Using Quantum ESPRESSO with PBEsol, the band gap, surface energy and density of states near the Fermi level were calculated for each of 7 films that contain zinc, and the table records the results.

```
crystal            crystal structure   film  band gap (eV)  surface energy (J/m²)  DOS within 0.2 eV of the Fermi level (states/eV per atom)
LaZn2(110)                      Imma  3.9 Å           0.00                   1.22                                                        1.3
Zr2ZnPd(110)                  P4/mmm  7.1 Å           0.00                   1.80                                                        1.3
V2ZnAl(110)                   P4/mmm  7.3 Å           0.00                   2.04                                                        0.7
Zn2Ni3Sn2(001)                  C2/m  9.4 Å           0.00                   1.33                                                        0.5
Mg2ZnNiSn2(11-20)                R3m  8.7 Å           0.00                   0.99                                                        0.5
MnZnSe2(10-10)                 P-3m1  9.8 Å           0.00                   0.50                                                        0.3
MnZnO2(11-20)                  P-6m2  3.6 Å           0.00                   0.86                                                        0.2
```

- Of all entries, V2ZnAl(110) had the highest surface energy (2.04 J/m²) and MnZnSe2(10-10) the lowest surface energy (0.50 J/m²).
- As a rule, though not without exceptions, the crystals with the higher density of states near the Fermi level were also those with the higher surface energy.
- One exception was LaZn2(110). Its density of states near the Fermi level of 1.3 states/eV per atom was higher than the 0.7 states/eV per atom of V2ZnAl(110), but its surface energy of 1.22 J/m² was lower than the 2.04 J/m² of V2ZnAl(110).